This step of the workflow collects the basal-plane phonon-limited resistivity at 300 K, Drude plasma energy, volume per atom and c-axis product of resistivity and mean free path of 7 crystals of space group P4mm that contain germanium, each calculated with r2SCAN using the unnamed code.

| crystal | basal-plane phonon-limited resistivity at 300 K (μΩ cm) | Drude plasma energy (eV) | volume per atom (Å³) | c-axis product of resistivity and mean free path (×10⁻¹⁶ Ω m²) |
|---|---|---|---|---|
| HfTaV2Ge2 | 20.1 | 3.419 | 15.73 | 37.942 |
| ZrTaV2Ge2 | 21.2 | 3.427 | 15.94 | 37.022 |
| TiMoGe2 | 13.1 | 5.168 | 15.51 | 36.909 |
| Ni2Pt2SiGe | 9.8 | 3.626 | 13.11 | 36.573 |
| Ni2Pd2SiGe | 10.7 | 3.559 | 13.03 | 30.028 |
| TiTaV2Ge2 | 19.5 | 3.523 | 15.05 | 28.448 |
| Pt2SiGe | 11.8 | 4.703 | 15.28 | 21.619 |

Of the crystals in the table, ZrTaV2Ge2 has the largest volume per atom, at 15.94 Å³, and Ni2Pd2SiGe has the smallest, at 13.03 Å³. The volume per atom mostly follows the basal-plane phonon-limited resistivity at 300 K, so that a higher basal-plane phonon-limited resistivity at 300 K tends to come with a larger volume per atom. This does not hold for Ni2Pd2SiGe and Ni2Pt2SiGe. Although Ni2Pd2SiGe has the higher basal-plane phonon-limited resistivity at 300 K of the two (10.7 μΩ cm against 9.8 μΩ cm), its volume per atom is smaller, at 13.03 Å³ against 13.11 Å³.